### Band gaps of crystals that contain indium

The table lists the band gaps of 16 crystals that contain indium, calculated with PBE+D3 in GPAW. Relaxation of the structures was done first, with PBE+D3(BJ). Unlike the other columns, the mean atomic mass needs no calculation beyond the formula.

| crystal | structure | band gap (eV) | mean atomic mass (u) |
|---|---|---|---|
| GaInS2 | P-3m1 | 1.004 | 62 |
| Al2GaInSe6 | Cm | 0.519 | 71 |
| InS | R3m | 0.734 | 73 |
| GaInSeS | R3m | 0.573 | 74 |
| GaIn3Se2S2 | P3m1 | 0.609 | 80 |
| Ga3InSe4 | Cm | 0.580 | 80 |
| Ga6In6TeSe9S2 | P31m | 0.552 | 84 |
| In2SeS | P-6m2 | 0.399 | 85 |
| In2SeS | R3m | 0.548 | 85 |
| GaIn3Se3S | P3m1 | 0.394 | 85 |
| GaIn5Se5S | P3m1 | 0.259 | 89 |
| GaIn2Se3 | Cm | 0.413 | 89 |
| In2SbBr | Cm | 0.374 | 108 |
| In2SbBr | P-6m2 | 0.000 | 108 |
| GaInTe2 | P-6m2 | 0.150 | 110 |
| InSb3Te5Se | Cm | 0.000 | 120 |

Where the band gap is larger, the mean atomic mass is mostly lower. The tendency fails for GaIn3Se2S2 and Al2GaInSe6. Although GaIn3Se2S2 has the larger band gap (0.609 eV against 0.519 eV), its mean atomic mass is higher (80 u against 71 u). GaIn2Se3 and GaIn3Se3S also break the trend. GaIn2Se3 has the larger band gap, 0.413 eV against 0.394 eV, yet its mean atomic mass is higher than that of GaIn3Se3S, 89 u against 85 u. The 3 crystals that contain antimony have a mean band gap of 0.125 eV, the others one of 0.518 eV. Calculations with PBE+D3 usually give band gaps smaller than those measured. Whether each of these crystals can be made is not shown by such calculations. Some of them exist only on paper.